Table of Young's modulus, elastic constant C44, mean nearest-neighbour distance and elastic constant C11 for crystals that contain barium

Listed are 10 crystals that contain barium with their Young's modulus, elastic constant C44, mean nearest-neighbour distance and elastic constant C11, all calculated with PBEsol as implemented in CP2K 2026.2.

\begin{tabular}{lrrrrr}
\hline
crystal & structure & Young's modulus (GPa) & C44 (GPa) & mean nearest-neighbour distance (Å) & C11 (GPa) \\
\hline
BaSnPCl & R3m & 37 & 15.31 & 2.96 & 56.0 \\
Ba3ZnO & Pm-3m & 42 & 17.82 & 2.96 & 52.0 \\
BaPd2SbP & P4mm & 67 & 27.04 & 2.69 & 129.9 \\
BaCdF4 & R-3m & 42 & 30.58 & 2.40 & 86.7 \\
BaNbO3 & cubic perovskite & 250 & 84.35 & 2.22 & 348.2 \\
BaTaO3 & cubic perovskite & 264 & 85.85 & 2.20 & 376.0 \\
BaMoO3 & cubic perovskite & 251 & 92.56 & 2.19 & 335.0 \\
BaTiO3 & cubic perovskite & 289 & 129.90 & 2.16 & 312.9 \\
BaTaNO2 & P4/mmm & 335 & 131.24 & 2.21 & 377.1 \\
BaGeO3 & cubic perovskite & 269 & 142.72 & 2.14 & 251.7 \\
\hline
\end{tabular}

The mean nearest-neighbour distance tends to run against the elastic constant C44: a higher elastic constant C44 usually comes with a smaller mean nearest-neighbour distance. BaTaNO2 and BaMoO3 go against this tendency: BaTaNO2 has the higher elastic constant C44 (131.24 GPa against 92.56 GPa), yet its mean nearest-neighbour distance is larger (2.21 Å against 2.19 Å).